Calculated density of states near the Fermi level, degree of spin polarisation near the Fermi level and maximum atomic spin moment of crystals that contain copper

Here we look at 15 crystals that contain copper. Their density of states near the Fermi level, degree of spin polarisation near the Fermi level and maximum atomic spin moment were calculated in GPAW 26.7.0 with r2SCAN, and the table below shows the results. The crystal structures used here had been relaxed beforehand with PBEsol. Only the mean atomic mass stands apart here, as it is obtained from the formula and not from the calculations.

| crystal | DOS within 0.2 eV of the Fermi level (states/eV per atom) | mean atomic mass (u) | degree of spin polarisation (%) | max. spin moment of an atom (μB) |
|---|---|---|---|---|
| MnCu2SnS4 (I-42m) | 0.05 | 53.62 | 35 | 4.125 |
| BaYFeCuO5 (P4mm) | 0.12 | 47.29 | 20 | 3.870 |
| Mn3Cu5Ag2 (P4/mmm) | 0.40 | 69.83 | 25 | 3.684 |
| MnCuAs (Pmm2) | 0.41 | 64.47 | 7 | 3.646 |
| BaYMnCuO5 (P4mm) | 0.22 | 47.19 | 70 | 3.453 |
| Co2Cu3Ag (Pm) | 0.55 | 69.40 | 49 | 1.956 |
| Co5Cu3 (R-3m) | 0.70 | 60.66 | 59 | 1.932 |
| CoNi2Cu (P2/m) | 0.89 | 59.97 | 67 | 1.930 |
| Co2Cu (CdI2 type) | 0.52 | 60.47 | 49 | 1.870 |
| AlCoCuRu (F-43m) | 0.89 | 62.63 | 72 | 1.476 |
| AlCoCuIr (F-43m) | 0.67 | 85.42 | 62 | 1.450 |
| CuMoF6 (R-3) | 0.71 | 34.19 | 100 | 1.349 |
| Ti2CoCu (P4mm) | 0.83 | 54.55 | 34 | 1.304 |
| AlCuRu (Imma) | 0.56 | 63.87 | 28 | 0.889 |
| NiCu (P4/nmm) | 0.77 | 61.12 | 62 | 0.681 |

As for the maximum atomic spin moment, the two ends of the range are marked by MnCu2SnS4 with 4.125 μB and by NiCu with 0.681 μB. There is a general tendency in the table for the maximum atomic spin moment to decrease as the density of states near the Fermi level increases. You can see an exception in CoNi2Cu and AlCuRu: CoNi2Cu has the higher density of states near the Fermi level of the two, 0.89 states/eV per atom compared with 0.56 states/eV per atom, and still its maximum atomic spin moment (1.930 μB) is larger than that of AlCuRu (0.889 μB). Grouping the crystals gives the following means for the maximum atomic spin moment: 3.727 μB for the 4 that contain manganese, and 1.701 μB for the remainder.